For 19 crystals of four elements, the table gives elastic constant C11, elastic constant C33 and elastic constant C12 as calculated with MACE-MPA-0 in MACE.

| crystal | structure | C11 (GPa) | C33 (GPa) | C12 (GPa) |
|---|---|---|---|---|
| NbVBC | R3m | 472.64 | 462.37 | 159.18 |
| LaTiTeO2 | P4/mmm | 177.59 | 125.86 | 156.31 |
| GaInBi2S6 | P-6m2 | 65.06 | 77.08 | 62.28 |
| FeNi4Ir2Ge | P4/mmm | 353.72 | 330.69 | 139.14 |
| Ba2HfSi2O8 | P4bm | 188.45 | 83.76 | 72.81 |
| KScTi2O6 | P4/mmm | 287.97 | 401.39 | 127.81 |
| HfNb2CN2 | P-3m1 | 420.78 | 386.76 | 185.72 |
| Lu2ScGaS6 | P-6m2 | 102.24 | 106.12 | 71.33 |
| CaZrMoO6 | P312 | 205.19 | 82.91 | 105.63 |
| TiNbCo9W | P4mm | 339.07 | 330.77 | 167.14 |
| La2MnAlO6 | P4/mmm | 289.65 | 238.37 | 121.60 |
| Y2GaInO6 | P-3m1 | 191.15 | 214.58 | 225.55 |
| Ce2AlBiO6 | P4/mmm | 225.33 | 261.12 | 156.93 |
| AlInCo4Ru2 | R-3m | 316.70 | 317.46 | 171.83 |
| AlIn2AsP2 | I-4m2 | 122.69 | 100.07 | 33.19 |
| YSc2GaN4 | I4/mmm | 307.54 | 351.38 | 88.65 |
| EuAgPdAs2 | P4/nmm | 95.90 | 99.33 | 46.55 |
| InAg5SbO6 | P312 | 151.29 | 203.41 | 82.97 |
| BaNi2AsP | I4mm | 140.50 | 89.48 | 24.88 |

The highest elastic constant C12 in the table belongs to Y2GaInO6, 225.55 GPa, the lowest to BaNi2AsP, 24.88 GPa. Elastic constant C11 and elastic constant C12 tend to rise together, with a higher elastic constant C11 mostly paired with a higher elastic constant C12. Exceptions exist. For FeNi4Ir2Ge, the elastic constant C11 is 353.72 GPa and the elastic constant C12 139.14 GPa, for Y2GaInO6 they are 191.15 GPa and 225.55 GPa, so the elastic constant C11 of FeNi4Ir2Ge is higher while its elastic constant C12 is lower. YSc2GaN4 and LaTiTeO2 also run against the tendency, since the elastic constant C11 is higher for YSc2GaN4 (307.54 GPa against 177.59 GPa) but the elastic constant C12 of YSc2GaN4 (88.65 GPa) is lower than that of LaTiTeO2 (156.31 GPa). The mean elastic constant C12 is 34.87 GPa among the 3 crystals that contain arsenic and 130.93 GPa among the rest. For Ba2HfSi2O8, elastic constant C11 188.45 GPa and elastic constant C12 72.81 GPa, for Y2GaInO6, 191.15 GPa and 225.55 GPa: close in elastic constant C11, clearly apart in elastic constant C12.